### Overview of formation energy, volume per atom and density in crystals that contain niobium

This table lists the formation energy, volume per atom and density of 6 crystals that contain niobium, as calculated with PET-MAD-S 1.6 in UPET. Unlike the other columns, the mean atomic mass comes directly from the formula.

```json
[
  {"crystal": "Ba2NbSbS6 (P-3m1)", "mean atomic mass (u)": 68.17, "formation energy (eV/atom)": -1.438, "volume per atom (Å³)": 26.3, "density (g/cm³)": 4.307},
  {"crystal": "NbPF (Cmmm)", "mean atomic mass (u)": 47.63, "formation energy (eV/atom)": -1.291, "volume per atom (Å³)": 16.3, "density (g/cm³)": 4.848},
  {"crystal": "Ti2NbN3 (C2/m)", "mean atomic mass (u)": 38.44, "formation energy (eV/atom)": -1.710, "volume per atom (Å³)": 9.9, "density (g/cm³)": 6.418},
  {"crystal": "Nb2GaC (P6_3/mmc)", "mean atomic mass (u)": 66.89, "formation energy (eV/atom)": -0.634, "volume per atom (Å³)": 14.5, "density (g/cm³)": 7.671},
  {"crystal": "HfTaNbC3 (Imm2)", "mean atomic mass (u)": 81.40, "formation energy (eV/atom)": -0.872, "volume per atom (Å³)": 11.5, "density (g/cm³)": 11.752},
  {"crystal": "NbIr (P4/mmm)", "mean atomic mass (u)": 142.56, "formation energy (eV/atom)": -0.582, "volume per atom (Å³)": 16.0, "density (g/cm³)": 14.814}
]
```

In most cases, the crystals whose formation energy is higher also have a higher density. One exception is Ba2NbSbS6: its formation energy is higher than that of Ti2NbN3 (-1.438 eV/atom against -1.710 eV/atom), yet its density is lower (4.307 g/cm³ against 6.418 g/cm³). Density ranges from 4.307 g/cm³ for Ba2NbSbS6 to 14.814 g/cm³ for NbIr.